**Results for crystals of space group P-3m1: band gaps**

This entry gives the calculated band gaps for 11 crystals of space group P-3m1, obtained with PBE0@PBE in GPAW 26.7.0. A separate method, rev-vdW-DF2, supplies the relaxed crystal structures used here. The formula of each crystal fixes its mean atomic mass, so this column is not a calculated result.

```
crystal   band gap (eV)  mean atomic mass (u)
MgB2H8             6.84                  4.91
MgIn2H8            4.75                 23.82
Ga2Cd2O5           2.70                 49.36
ZrSeS              2.10                 67.42
SnSeS              2.07                 76.58
HfSeS              2.05                 96.51
WSeS               1.95                 98.29
MoTeSe             1.53                100.84
Y2Ge2Te5           1.90                106.79
CdGe2I6            3.22                113.23
GeBi4Te7           1.13                150.15
```

In most pairs of crystals, the one with the higher mean atomic mass has the smaller band gap. Against the trend, the band gap of CdGe2I6 is larger than that of HfSeS, 3.22 eV against 2.05 eV, although its mean atomic mass is higher, 113.23 u against 96.51 u. Among the crystals that contain tellurium, 3 in number, the band gap averages 1.52 eV. Among the rest it averages 3.21 eV.